Data for crystals that contain tantalum: volume per atom and density

The table lists the volume per atom and density of 7 crystals that contain tantalum, calculated with r2SCAN in VASP 6.6.1. The column of mean atomic mass is obtained directly from the composition.

\begin{tabular}{lrrrr}
\hline
crystal & structure & volume per atom (Å³) & density (g/cm³) & mean atomic mass (u) \\
\hline
Ta2Al3 & I4/mmm & 16.47 & 8.929 & 88.6 \\
TaNb3V2N6 & P3m1 & 10.14 & 8.812 & 53.8 \\
ZrTaAlC & P-3m1 & 15.75 & 8.203 & 77.8 \\
TaV3B4 & Cm & 9.63 & 8.127 & 47.1 \\
Hf2TaWC4 & C2/m & 11.48 & 13.924 & 96.2 \\
TaMo3 & Cu3Au type & 16.59 & 11.730 & 117.2 \\
TaSeN & C2/m & 20.42 & 7.426 & 91.3 \\
\hline
\end{tabular}

The table shows a broad positive relation between volume per atom and mean atomic mass: a larger volume per atom usually accompanies a higher mean atomic mass. An exception is Ta2Al3: its volume per atom is larger than that of Hf2TaWC4 (16.47 Å³ against 11.48 Å³), yet its mean atomic mass is lower (88.6 u against 96.2 u). Ta2Al3 (volume per atom 16.47 Å³) and TaMo3 (volume per atom 16.59 Å³) are nearly equal in volume per atom but not in mean atomic mass, which is 88.6 u for Ta2Al3 and 117.2 u for TaMo3.

Such calculations leave open whether all of these crystals can be made. A part of them exists only on paper.